I used UPET with PET-OMat-S to calculate the change in volume per atom and substitution energy of 17 point defects in crystals that contain selenium, and the table lists the results.

```
crystal,crystal structure,defect,change in volume (%),substitution energy (eV)
ScSe,I4/mmm,"Br-doped, −1.6% biaxial strain in the (001) plane, cell of 32 atoms",0.50,1.5
Zn5Be2Se3S4,R3m,"Bi-doped, cell of 42 atoms",1.61,3.4
CrAgSeS,R3m,"Sb-doped, cell of 28 atoms",2.64,1.4
Zn3Cd3SeS5,Cm,"Al-doped, cell of 24 atoms",0.56,0.2
InHgAsSe,R3m,"Ti-doped, cell of 28 atoms",-1.02,-0.2
Ge2TeSe,R3m,"As-doped, cell of 28 atoms",-1.90,0.4
GaCuSeS,Cc,"Br-doped, +0.75% biaxial strain in the (001) plane, cell of 32 atoms",2.03,0.9
FeSe3C,R-3c,"Al-doped, cell of 30 atoms",1.89,-3.3
PdSe2,Pa-3,"I-doped, cell of 24 atoms",1.81,0.8
Re2MoSe4,P1,"Ru-doped, cell of 28 atoms",0.13,0.1
Cd2TeSe,R3m,"I-doped, −1.2% biaxial strain in the (0001) plane, cell of 28 atoms",0.99,0.0
Cd2SeS,P3m1,"P-doped, cell of 36 atoms",-0.36,1.7
MgSe,zinc blende,"Mo-doped, cell of 54 atoms",0.03,4.5
ZnCu2SiSe4,Pmn2_1,"In-doped, cell of 32 atoms",2.03,0.9
SnPb5Se6,P2/m,"In-doped, cell of 24 atoms",-1.31,0.4
CuBSe2,I-42d,"Cl-doped, cell of 32 atoms",1.30,0.3
CuPSe,Pnma,"Zn-doped, cell of 24 atoms",1.50,-0.3
```

The change in volume per atom does not follow the substitution energy in any evident way here. The substitution energy ranges from −3.3 eV for Al-doped FeSe3C to 4.5 eV for Mo-doped MgSe. Each defect is neutral, and its energy is stated for atoms exchanged with the pure elements.